For this sheet I ran PBEsol calculations in GPAW 26.7.0 on 11 films with (111) faces. The table gives the resulting work function and density of states near the Fermi level. Before these calculations, I relaxed the crystal structures with PBE.

| crystal | crystal structure | film | work function (eV) | DOS within 0.2 eV of the Fermi level (states/eV per atom) |
|---|---|---|---|---|
| Pd(111) | fcc | 15.9 Å | 5.4 | 2.3 |
| TeS3(111) | Im-3m | 6.4 Å | 5.3 | 0.8 |
| Ta4Au(111) | – | 10 Å, Au at the surface | 4.7 | 1.2 |
| Cu2Au3(111) | – | 12 Å, Cu at the surface | 4.5 | 0.3 |
| Sn3H(111) | – | 12 Å, H-capped, H at the surface | 4.5 | 0.0 |
| CeY2Sn9(111) | – | 8 Å, Y at the surface | 4.0 | 1.0 |
| Fe(111) | bcc | 10.6 Å | 4.0 | 1.2 |
| Lu5H8I2(111) | – | 14 Å, I at the surface | 3.5 | 0.2 |
| La3In(111) | Cu3Au type | 14.7 Å | 3.1 | 1.4 |
| LiCd(111) | Fd-3m | 11.6 Å | 3.1 | 0.4 |
| K(111) | bcc | 12.1 Å | 2.2 | 0.8 |

The density of states near the Fermi level ranges from 0.0 states/eV per atom for Sn3H(111) up to 2.3 states/eV per atom for Pd(111). Sorting the crystals by density of states near the Fermi level does not bring their work function into any recognisable order.